Calculated shear modulus, Debye temperature and band gap of crystals with the zinc-blende structure

Calculated values of shear modulus, Debye temperature and band gap are reported here for 11 crystals with the zinc-blende structure. All calculations used LDA as implemented in SIESTA.

| crystal | shear modulus (GPa) | elastic Debye temperature (K) | band gap (eV) |
|---|---|---|---|
| InBi | 15.8 | 147.7 | 0.00 |
| HgTe | 15.7 | 144.9 | 0.00 |
| YSe | 5.8 | 123.1 | 0.00 |
| InAs | 27.8 | 243.1 | 0.00 |
| GaSb | 32.2 | 259.2 | 0.00 |
| SiSn | 39.9 | 326.3 | 0.51 |
| CuBr | 10.3 | 165.7 | 0.94 |
| AlSb | 30.5 | 288.4 | 1.18 |
| AlP | 47.1 | 541.0 | 1.39 |
| AlAs | 41.0 | 387.6 | 1.41 |
| MgS | 17.5 | 344.1 | 3.39 |

Where the band gap is larger, the Debye temperature is usually higher too. CuBr and GaSb do not follow this tendency. CuBr has the larger band gap (0.94 eV against 0.00 eV), but its Debye temperature is lower (165.7 K against 259.2 K). The comparison of MgS with AlP runs against the tendency too: band gap is 3.39 eV for MgS and 1.39 eV for AlP, so MgS has the larger band gap, but Debye temperature is 344.1 K for MgS and 541.0 K for AlP, which makes it lower for MgS. Replacing one element by the next member of its group does not shift the band gap consistently: AlP 1.39 eV, AlAs 1.41 eV, AlSb 1.18 eV.